## The mean nearest-neighbour distance and formation energy of crystals that contain antimony

For 15 crystals that contain antimony we have calculated the mean nearest-neighbour distance and formation energy with PET-MAD-S 1.6, using UPET, and the results are collected in the following table. One column stands apart: the mean atomic mass is fixed by the formula and is not a result of the calculations.

```
crystal      structure  mean atomic mass (u)  mean nearest-neighbour distance (Å)  formation energy (eV/atom)
Sb3Se2         P-42_1m                104.64                                2.624                        0.07
Li4Zn4Sb3P       P-43m                 57.13                                2.585                       -0.48
Cs2AgBiSb2       P-4m2                137.70                                3.319                       -0.36
KNa2Au3Sb2         R3m                114.94                                2.933                       -0.43
Mg3SbAs           C2/m                 53.92                                2.721                       -0.61
Al3Ga2SbAs4        R3m                 64.18                                2.473                       -0.49
GaInSbP           Pmm2                 84.32                                2.525                       -0.26
GaIn3Sb4            Cm                112.65                                2.744                       -0.23
Al2GaAuSb4          Cm                100.96                                2.664                       -0.11
Al3InSb4          Pmm2                 85.35                                2.728                        0.05
GaB2SbAs2         P3m1                 60.49                                2.146                        0.04
GaIn3Sb3As        Amm2                106.80                                2.654                       -0.26
Al5SbAs3P          R3m                 51.24                                2.456                       -0.53
AlGaInSb3         Imm2                 96.13                                2.699                       -0.23
Rb3Au3Sb2         R-3m                136.35                                3.067                       -0.54
```

The mean nearest-neighbour distance spans a range from 2.146 Å for GaB2SbAs2 up to 3.319 Å for Cs2AgBiSb2. As a broad tendency, the crystals with the larger mean nearest-neighbour distance are also those with the higher mean atomic mass, but the tendency admits exceptions. Mg3SbAs is an exception: its mean nearest-neighbour distance is larger than that of Sb3Se2 (2.721 Å against 2.624 Å), yet its mean atomic mass is lower, 53.92 u against 104.64 u. The comparison of Al3InSb4 with GaIn3Sb3As likewise runs against the trend. The mean nearest-neighbour distance of Al3InSb4 is larger (2.728 Å versus 2.654 Å), but its mean atomic mass of 85.35 u is lower than the 106.80 u of GaIn3Sb3As. Sb3Se2 and Li4Zn4Sb3P have nearly the same mean nearest-neighbour distance, 2.624 Å and 2.585 Å, but clearly different mean atomic mass: 104.64 u for Sb3Se2 and 57.13 u for Li4Zn4Sb3P. A word of caution is in order: the calculations do not establish that each of these crystals can be made, and some of them exist only on paper.